The data set covers 13 crystals that contain iridium. Their density, formation energy and mean nearest-neighbour distance are computed values, from PET-MAD-S 1.6 calculations run in UPET 0.3.1. Mean atomic masses are included for reference and are derived from the formulae, not from the calculations.

\begin{tabular}{lrrrrr}
\hline
crystal & structure & density (g/cm³) & formation energy (eV/atom) & mean atomic mass (u) & mean nearest-neighbour distance (Å) \\
\hline
AgIrRuMo & P3m1 & 13.8 & 0.195 & 124.3 & 2.690 \\
RhIrMo6 & P-4m2 & 11.8 & -0.055 & 108.9 & 2.548 \\
Ir2B3 & C2/m & 13.7 & -0.078 & 83.4 & 2.020 \\
InIrP & half-Heusler & 10.1 & -0.109 & 112.7 & 2.624 \\
Al3CuIrMo3 & P3m1 & 8.3 & -0.164 & 78.1 & 2.577 \\
CuPdIr2B2 & Cc & 13.2 & -0.297 & 96.0 & 2.133 \\
IrMo & Pmma & 16.2 & -0.311 & 144.1 & 2.719 \\
La2Pd3IrPb4 & P4mm & 11.2 & -0.517 & 161.8 & 2.838 \\
V3Ir & Pm-3n & 10.7 & -0.554 & 86.3 & 2.447 \\
NbIr & P4/mmm & 14.8 & -0.582 & 142.6 & 2.802 \\
La2Ga3Ir2Sb3 & Cm & 9.0 & -0.724 & 123.7 & 2.646 \\
LaIrSi3 & I4mm & 7.6 & -0.897 & 83.1 & 2.531 \\
Al2PtIr & P-3m1 & 13.1 & -1.001 & 110.3 & 2.596 \\
\hline
\end{tabular}

The values of mean nearest-neighbour distance span from 2.020 Å (Ir2B3) up to 2.838 Å (La2Pd3IrPb4). In most cases, the entries with a higher mean atomic mass are also those with a larger mean nearest-neighbour distance.

CuPdIr2B2 and Al3CuIrMo3 go against this tendency. The mean atomic mass of CuPdIr2B2 is higher (96.0 u compared with 78.1 u), but its mean nearest-neighbour distance, at 2.133 Å, is smaller than the 2.577 Å of Al3CuIrMo3. For Ir2B3 and LaIrSi3, the mean atomic mass is much the same, 83.4 u as against 83.1 u. The mean nearest-neighbour distance is not: 2.020 Å for Ir2B3 and 2.531 Å for LaIrSi3.